### Crystals of space group I4/mmm and their computed formation energy, density of states near the Fermi level and volume per atom

We calculated formation energy, density of states near the Fermi level and volume per atom for 8 crystals of space group I4/mmm. The method was r2SCAN+rVV10, and the program was VASP. No calculation was needed for the mean atomic mass. The formula gives it.

| crystal | formation energy (eV/atom) | DOS within 0.2 eV of the Fermi level (states/eV per atom) | mean atomic mass (u) | volume per atom (Å³) |
|---|---|---|---|---|
| LaNi2Ge2 | −0.72 | 0.7 | 80.3 | 17.18 |
| HfCo2Si2 | −0.73 | 0.4 | 70.5 | 12.97 |
| Ti2Se2C | −0.83 | 0.4 | 53.1 | 19.50 |
| Al2Cu | −0.08 | 0.4 | 39.2 | 14.10 |
| YAu2 | −0.94 | 0.3 | 160.9 | 20.62 |
| Ti2CS2 | −0.95 | 0.2 | 34.4 | 17.71 |
| Al2SeO2 | −2.08 | 0.1 | 33.0 | 12.23 |
| Ti2CO2 | −1.37 | 0.1 | 27.9 | 12.58 |

Where the density of states near the Fermi level is higher, the formation energy is usually higher too. LaNi2Ge2 and Al2Cu go against the tendency. The density of states near the Fermi level is higher for LaNi2Ge2, at 0.7 states/eV per atom against 0.4 states/eV per atom. Its formation energy is still lower, at −0.72 eV/atom against −0.08 eV/atom.